## Crystals of space group Pm: Young's modulus and volume per atom

The table below lists the Young's modulus and volume per atom of 7 crystals of space group Pm. I calculate all values with PBEsol in GPAW 26.7.0.

```
crystal	Young's modulus (GPa)	volume per atom (Å³)
MgZnCd2Se4	46.6	26.027
Ga2In2SeS3	61.1	21.789
Ge2TeSe	76.9	24.159
K2Y2SO3	90.5	18.258
MgZn2CdO4	91.7	12.803
Al4SbAs2P	94.8	23.704
CdGeH2O4	160.0	8.917
```

On the whole, the volume per atom falls as the Young's modulus rises: where the Young's modulus is higher, the volume per atom tends to be smaller. Against this tendency, Al4SbAs2P has a higher Young's modulus than K2Y2SO3 (94.8 GPa against 90.5 GPa) and yet a larger volume per atom (23.704 Å³ against 18.258 Å³). Averaged over the crystals that contain oxygen, 3 in all, the volume per atom is 13.326 Å³. For the rest it is 23.920 Å³. MgZnCd2Se4 has the largest volume per atom in the table, 26.027 Å³, and CdGeH2O4 the smallest, 8.917 Å³.